## Crystals that contain gallium and their band gaps

For 8 crystals that contain gallium, the band gaps were calculated with PBEsol using Quantum ESPRESSO and are given below. The column of mean atomic mass is taken from the formulae and does not depend on the calculations.

```
crystal            band gap (eV)  mean atomic mass (u)
NaGaF4 (R-3m)                4.4                    28
ScAlGaN3 (Imm2)              1.6                    31
GaIn2BP4 (Pm)                0.3                    54
Y3Sc2GaN6 (P3m1)             0.2                    43
GaIn3N4 (Cm)                 0.0                    59
BaSrGa10 (P6/mmm)            0.0                    77
Al2Ga2Sb3P (R3m)             0.0                    74
GaCuS2 (P3m1)                0.0                    49
```

A higher mean atomic mass is in general accompanied by a smaller band gap. One departure is seen for GaIn2BP4, whose mean atomic mass of 54 u is higher than the 43 u of Y3Sc2GaN6, while its band gap of 0.3 eV is larger than the 0.2 eV of Y3Sc2GaN6.